**Distance to the site's neighbours, change in volume per atom and density of states near the Fermi level for a set of point defects in crystals that contain mercury**

The table below lists the distance to the site's neighbours, change in volume per atom and density of states near the Fermi level of 8 point defects in crystals that contain mercury. I calculate all values with PBEsol in the unnamed code.

| crystal | crystal structure | defect | mean distance to neighbours (Å) | change in volume (%) | DOS within 0.4 eV of the Fermi level (states/eV per atom) |
|---|---|---|---|---|---|
| Ba2CuHgS4 | P4/mmm | Ga-doped, cell of 32 atoms | 2.0864 | 1.18 | 0.11 |
| LiHg3 | P6_3/mmc | 16.7% Mg, +1.2% biaxial strain in the (0001) plane | 3.0888 | 0.70 | 0.28 |
| Ac4LiHgGe2 | R-3m | 6.25% Ba | 3.3949 | 0.31 | 0.82 |
| Li4MgHg2Ge | R3m | Al-doped, cell of 32 atoms | 2.7965 | -0.28 | 0.24 |
| LaHg | P4/mmm | Al-doped, +3% biaxial strain in the (001) plane, cell of 32 atoms | 3.5352 | -0.28 | 1.12 |
| InHg | R-3m | Zn-doped, +2.4% biaxial strain in the (0001) plane, cell of 32 atoms | 2.8665 | -0.60 | 0.42 |
| AgAuHg2 | Pmm2 | 25% Pd, −1.5% biaxial strain in the (001) plane | 2.9394 | -1.71 | 0.32 |
| Ti4HgPbC2 | P-6m2 | Ge-doped, cell of 32 atoms | 3.0203 | -1.80 | 0.49 |

- On the whole, the density of states near the Fermi level rises with the distance to the site's neighbours: where the distance to the site's neighbours is larger, the density of states near the Fermi level tends to be higher too.
- Against this tendency, LiHg3 with 16.7% Mg has a larger distance to the site's neighbours than Zn-doped InHg (3.0888 Å against 2.8665 Å) and yet a lower density of states near the Fermi level (0.28 states/eV per atom against 0.42 states/eV per atom).
- The distance to the site's neighbours ranges from 2.0864 Å for Ga-doped Ba2CuHgS4 up to 3.5352 Å for Al-doped LaHg.